# Point defects in crystals that contain iron: maximum atomic spin moment and density of states near the Fermi level

The table below lists the calculated maximum atomic spin moment and density of states near the Fermi level of 16 point defects in crystals that contain iron. All values were obtained with PBEsol in the unnamed plane-wave code.

\begin{tabular}{lrrrr}
\hline
crystal & crystal structure & defect & max. spin moment of an atom (μB) & DOS within 0.4 eV of the Fermi level (states/eV per atom) \\
\hline
NaFe4Sb12 & Im-3 & 25\% Ni & 0.34 & 0.617 \\
Fe2O3 & R-3c & O vacancy, cell of 39 atoms & 1.80 & 0.788 \\
FeCoB & Fmmm & Zn-doped, cell of 36 atoms & 1.82 & 0.876 \\
Fe3P & I-4 & P-on-Fe antisite (next to 12 Fe and 2 P), cell of 32 atoms & 2.10 & 0.950 \\
YFe3 & R-3m & 11.1\% Co & 2.12 & 1.043 \\
AlFe3 & Cu3Au type & Al vacancy, cell of 31 atoms & 2.35 & 0.788 \\
FeCo8Ni3 & P-31m & Ni-on-Co antisite (next to 8 Co, 1 Fe and 3 Ni), cell of 36 atoms & 2.48 & 1.098 \\
FeNi & P4/mmm & Al-doped, cell of 32 atoms & 2.56 & 0.783 \\
Cr2FeS4 & spinel & Ti-doped, cell of 28 atoms & 2.57 & 0.605 \\
Fe2Ni & Immm & Zn-doped, cell of 27 atoms & 2.57 & 1.009 \\
MnFe2Co & P4mm & 12.5\% Ti & 2.60 & 0.902 \\
Fe12PdPt3 & I4/mmm & Fe vacancy (next to 8 Fe and 4 Pt), cell of 31 atoms & 2.75 & 1.138 \\
FeCo & CsCl type & Fe vacancy, cell of 31 atoms & 2.75 & 0.632 \\
Fe4CoNiPt2 & Cm & 25\% Ag & 2.78 & 0.887 \\
MnAl2FeRh4 & P4/mmm & Mg-doped, cell of 32 atoms & 3.60 & 0.480 \\
NbFeF6 & Fm-3m & Fe-on-Nb antisite, cell of 32 atoms & 3.86 & 0.528 \\
\hline
\end{tabular}

No clear connection between the maximum atomic spin moment and the density of states near the Fermi level can be seen in these data. A similar maximum atomic spin moment does not imply a similar density of states near the Fermi level here. For Ti-doped Cr2FeS4 the maximum atomic spin moment is 2.57 μB and the density of states near the Fermi level 0.605 states/eV per atom, for MnFe2Co with 12.5% Ti the maximum atomic spin moment is 2.60 μB and the density of states near the Fermi level 0.902 states/eV per atom.